# Results for crystals of space group P-6: elastic constant C11 and minimum optical phonon frequency

The table lists the elastic constant C11 and minimum optical phonon frequency of 12 crystals of space group P-6, calculated with PET-OMat-S in UPET.

```
crystal,C11 (GPa),min. optical phonon at Γ (cm⁻¹)
Ta2WN3,499.52,147
Hf6AlBSb,213.59,85
Al3As8P3,18.02,-122
VMo2N3,397.52,150
HfTi5O6,375.17,187
Ca2CuS3,48.84,-66
TiTaN2,441.25,150
Hf3Si3N8,208.57,-108
Ti6SiSnB,233.28,124
Ba2CuS3,35.15,-28
CdW6SnSe6,42.54,27
Sr2CuS3,38.29,-39
```

As a tendency, a higher minimum optical phonon frequency goes with a higher elastic constant C11. A few crystals may depart from it. Not every pair follows the tendency. HfTi5O6 has the higher minimum optical phonon frequency (187 cm⁻¹, compared with 147 cm⁻¹ for Ta2WN3), yet its elastic constant C11 is lower (375.17 GPa, compared with 499.52 GPa). Another case is Ba2CuS3 against Hf3Si3N8. With -28 cm⁻¹, Ba2CuS3 has a higher minimum optical phonon frequency than Hf3Si3N8, which has -108 cm⁻¹. Even so, the elastic constant C11 of Ba2CuS3, 35.15 GPa, is lower than that of Hf3Si3N8, 208.57 GPa. The minimum optical phonon frequency grows steadily down the group, as the series Ca2CuS3 -66 cm⁻¹, Sr2CuS3 -39 cm⁻¹, Ba2CuS3 -28 cm⁻¹ shows. Averaged over the 3 crystals that contain titanium, the minimum optical phonon frequency comes to 154 cm⁻¹, compared with 5 cm⁻¹ for the rest. With 187 cm⁻¹, the minimum optical phonon frequency of HfTi5O6 is the highest in the table. The minimum optical phonon frequency of Al3As8P3, -122 cm⁻¹, is the lowest.

In the table of phonon frequencies, a negative value marks an imaginary frequency. Such a frequency shows that the structure is not stable in this form.